Calculated elastic constant C44, Debye temperature, electron mean free path at 300 K and basal-plane product of resistivity and mean free path of crystals of four elements

Each of the 14 crystals of four elements below appears with its elastic constant C44, Debye temperature, electron mean free path at 300 K and basal-plane product of resistivity and mean free path, computed with PBEsol in the unnamed plane-wave code.

```
crystal     structure  C44 (GPa)  elastic Debye temperature (K)  electron mean free path at 300 K (nm)  basal-plane product of resistivity and mean free path (×10⁻¹⁶ Ω m²)
Ni2Pd2SiGe       P4mm         71                         387.25                                  26.60                                                               24.793
TaWSi2Ge2      P4/mmm        187                         510.83                                  13.19                                                               17.285
TaWSi2Ge2        P4mm        190                         514.29                                  13.58                                                               16.334
VWSi3Ge          P4mm        200                         619.78                                  11.67                                                               16.120
TiNbPtRu         P4mm         86                         350.20                                  10.82                                                               13.976
TiWSi2Ge2        P4mm        174                         539.23                                   9.54                                                               12.834
TaNb2CN2         P3m1        183                         667.49                                   7.91                                                               10.954
VWPC              R3m        101                         494.37                                   3.79                                                               10.861
VMoSiC           P3m1        176                         607.40                                   2.34                                                               10.834
HfAlCoRh         P4mm         76                         335.21                                   8.66                                                               10.726
Al3NiPtRu        P4mm        106                         440.91                                  17.70                                                               10.014
InAuPd2Sn        P3m1         28                         218.59                                   7.29                                                                9.970
HfTi2CN2        P-3m1        205                         712.09                                   6.07                                                                8.218
TiTa2CN2        P-6m2        135                         593.52                                   3.09                                                                7.481
```

Where the electron mean free path at 300 K is longer, the basal-plane product of resistivity and mean free path is in most cases larger too. Compared with TiWSi2Ge2, Al3NiPtRu has the longer electron mean free path at 300 K (17.70 nm against 9.54 nm), but its basal-plane product of resistivity and mean free path, 10.014 ×10⁻¹⁶ Ω m², is smaller than the 12.834 ×10⁻¹⁶ Ω m² of TiWSi2Ge2. Among these crystals, the largest basal-plane product of resistivity and mean free path belongs to Ni2Pd2SiGe, at 24.793 ×10⁻¹⁶ Ω m², and the smallest to TiTa2CN2, at 7.481 ×10⁻¹⁶ Ω m².